The mean nearest-neighbour distance and surface energy listed here for 12 films that contain titanium are calculated values. We obtained them with PET-OMAD-S in UPET.

```
crystal	crystal structure	film	mean nearest-neighbour distance (Å)	surface energy (J/m²)
HfTiSi4(110)	F222	4.2 Å	2.44	2.112
Ti2CN(11-20)	R-3m	4.5 Å	2.06	3.693
TiMoC(11-20)	P3m1	4.5 Å	2.03	3.247
Ti3Ta3Cu2Ru4(10-10)	P-3m1	7.6 Å	2.53	2.307
TiSiGe(110)	Fdd2	8.5 Å	2.55	1.724
Ti2C(11-20)	R-3m	7.6 Å	2.05	2.910
TiIn(110)	P4/mmm	10.5 Å	2.90	1.329
ZrTiGe2(11-20)	R-3m	3.8 Å	2.51	1.816
TiTaSi2(010)	P-6m2	5.8 Å	2.52	1.954
TiTaSi4(010)	Amm2	5.3 Å	2.49	2.105
TiW3(010)	Cmmm	9.0 Å	2.68	3.027
HfTiO4(100)	C2/m	10.0 Å	1.96	1.252
```

The surface energy and the mean nearest-neighbour distance do not follow each other in any clear way here. Of the crystals in the table, 3 contain carbon. Their surface energy averages 3.283 J/m², while the other crystals average 1.958 J/m². Ti2CN(11-20) has the highest surface energy in the table, at 3.693 J/m². The lowest surface energy belongs to HfTiO4(100), at 1.252 J/m².